The following 6 crystals of space group F-43m are listed with their density, volume per atom and maximum zone-centre phonon frequency without LO shift, as calculated with SevenNet-l3i5 in the program SevenNet.

```
crystal	density (g/cm³)	volume per atom (Å³)	max. phonon at Γ, no LO shift (cm⁻¹)
SrCrPbBiSe6	5.97	28.632	225
In5CuSe8	5.69	26.480	188
Ga5CuSe8	5.53	22.382	236
Al5CuSe8	4.59	21.460	364
SrZrTiPbO6	6.50	13.543	811
TiNbCo4	8.33	12.504	321
```

The maximum zone-centre phonon frequency without LO shift and the volume per atom broadly move in opposite directions: where the maximum zone-centre phonon frequency without LO shift is higher, the volume per atom is mostly smaller. The trend does not hold everywhere. Compared with In5CuSe8, SrCrPbBiSe6 has a higher maximum zone-centre phonon frequency without LO shift (225 cm⁻¹ against 188 cm⁻¹), but its volume per atom is larger (28.632 Å³ against 26.480 Å³). The largest volume per atom in the table belongs to SrCrPbBiSe6 (28.632 Å³), the smallest to TiNbCo4 (12.504 Å³).